## Effective hole masses for a set of crystals of space group P4mm

The table below lists the effective hole masses of 14 crystals of space group P4mm, calculated with PBE in GPAW 26.7.0. The crystal structures were relaxed beforehand with a different method, PBEsol. The mean atomic mass in the table is not a result of the calculations. It follows directly from the formula.

```
crystal,mean atomic mass (u),hole mass (mₑ)
SrTi2PbO6,49,1.53
Sr2TiPbO6,53,1.48
TiGe2SnO6,41,0.76
Sr2NbGaN4,49,0.73
ZrSnPb2O6,72,0.68
TiSnPb2O6,68,0.66
SrTi2GeO6,35,0.65
PbZrO3,69,0.57
ZrHfPb2O6,78,0.57
HfPbO3,87,0.56
ZrTiPb2O6,65,0.52
HfTiPb2O6,74,0.52
Cs2Sn2Br3Cl3,85,0.15
Cs2Ge2Br3Cl3,76,0.07
```

- SrTi2PbO6 has the largest effective hole mass in the table, 1.53 mₑ, and Cs2Ge2Br3Cl3 the smallest, 0.07 mₑ.
- Looking down the columns, the crystals with the higher mean atomic mass usually have the smaller effective hole mass.
- Compare Sr2TiPbO6 and SrTi2GeO6: the mean atomic mass is higher for Sr2TiPbO6 (53 u, against 35 u), but the effective hole mass is larger (1.48 mₑ, against 0.65 mₑ).
- For the 4 crystals that contain strontium, the average effective hole mass is 1.10 mₑ. For all the others it is 0.51 mₑ.